# How crystals of space group R3m compare: elastic constant C11 and mean nearest-neighbour distance

The table lists 9 crystals of space group R3m. For each one it gives the elastic constant C11 and mean nearest-neighbour distance. All values were calculated with MACE-MPA-0 in MACE.

| crystal | C11 (GPa) | mean nearest-neighbour distance (Å) |
|---|---|---|
| HfTiPb2O6 | 151 | 2.07 |
| Ti2NbVN4 | 412 | 2.11 |
| Sc2AlGa2N5 | 413 | 2.15 |
| BeHgS2 | 85 | 2.23 |
| AlSbP2 | 69 | 2.44 |
| Co3PtRh | 396 | 2.53 |
| GeSn9 | 52 | 2.79 |
| GaIn4Sb5 | 72 | 2.81 |
| LaTlSeS | 68 | 3.03 |

Sort the crystals by elastic constant C11, and the mean nearest-neighbour distance mostly falls as you go. The tendency does not hold for Sc2AlGa2N5 and HfTiPb2O6. With 413 GPa against 151 GPa, Sc2AlGa2N5 has the higher elastic constant C11, but with 2.15 Å against 2.07 Å, its mean nearest-neighbour distance is larger. Sc2AlGa2N5 has the highest elastic constant C11 in the table, at 413 GPa. GeSn9 has the lowest, at 52 GPa. By elastic constant C11, AlSbP2 and LaTlSeS are almost twins, at 69 GPa and 68 GPa. By mean nearest-neighbour distance they are not. It is 2.44 Å for AlSbP2 and 3.03 Å for LaTlSeS.